# Computed density and volume per atom for a set of crystals that contain germanium

For 15 crystals that contain germanium, the density and volume per atom were calculated with PET-OMat-S. The program used was UPET. The table below shows the results. Only the mean atomic mass does not come from the calculations. It is computed from the formula.

```
crystal       structure  density (g/cm³)  volume per atom (Å³)  mean atomic mass (u)
WGe2O6             C222             3.83                  20.5                 47.23
V12Si2GeSn         Fm-3             6.49                  13.7                 53.68
Li18Si3Ge5         P3m1             2.38                  15.3                 22.01
MgGeAsP      I2_12_12_1             3.51                  24.0                 50.71
Ge2Sb2Te3S2          Cm             5.08                  30.4                 92.86
AlFe3Mo3Ge           Pm             8.29                  13.9                 69.37
Li4SiGeS6            P1             2.19                  20.3                 26.74
GeC7               Amm2             4.47                   7.3                 19.59
Ge5Sn3               Pm             5.23                  28.6                 89.91
Hf2GeO6            C222             4.37                  22.2                 58.40
Zn3Ge2           P4/mbm             6.09                  18.6                 68.28
La2InAu2Ge         P3m1             9.39                  25.3                143.20
SiGeSn2            P3m1             4.84                  29.0                 84.53
Ti2TaPd3Ge3        Amm2             9.42                  15.9                 90.43
CoIrSiGe           Pmm2            10.90                  13.4                 87.97
```

When the crystals are compared by mean atomic mass, those with a higher mean atomic mass mostly also have a higher density. The tendency does not hold for Ge2Sb2Te3S2 and AlFe3Mo3Ge. For Ge2Sb2Te3S2, the mean atomic mass is 92.86 u and the density is 5.08 g/cm³. For AlFe3Mo3Ge, they are 69.37 u and 8.29 g/cm³. So Ge2Sb2Te3S2 has the higher mean atomic mass but the lower density. Ge2Sb2Te3S2 is less dense than AlFe3Mo3Ge even though its atoms are heavier. The reason is that its atoms take up more room: the volume per atom is 30.4 Å³ for Ge2Sb2Te3S2 and 13.9 Å³ for AlFe3Mo3Ge. Density is the mean atomic mass divided by the volume per atom, so the larger volume outweighs the heavier atoms. Likewise, SiGeSn2 does not follow the tendency when set against V12Si2GeSn. With 84.53 u, SiGeSn2 has the higher mean atomic mass, while V12Si2GeSn has 53.68 u. The density of SiGeSn2, however, is lower: 4.84 g/cm³, where V12Si2GeSn has 6.49 g/cm³. A larger volume per atom accounts for the lower density of SiGeSn2. Each atom of SiGeSn2 occupies 29.0 Å³, while each atom of V12Si2GeSn occupies 13.7 Å³. Density is mean atomic mass over volume per atom, so SiGeSn2 ends up less dense than V12Si2GeSn despite its heavier atoms. The density is highest for CoIrSiGe, at 10.90 g/cm³, and lowest for Li4SiGeS6, at 2.19 g/cm³. Although Ge5Sn3 and Ti2TaPd3Ge3 are almost equal in mean atomic mass (89.91 u, 90.43 u), they differ clearly in density (5.23 g/cm³, 9.42 g/cm³).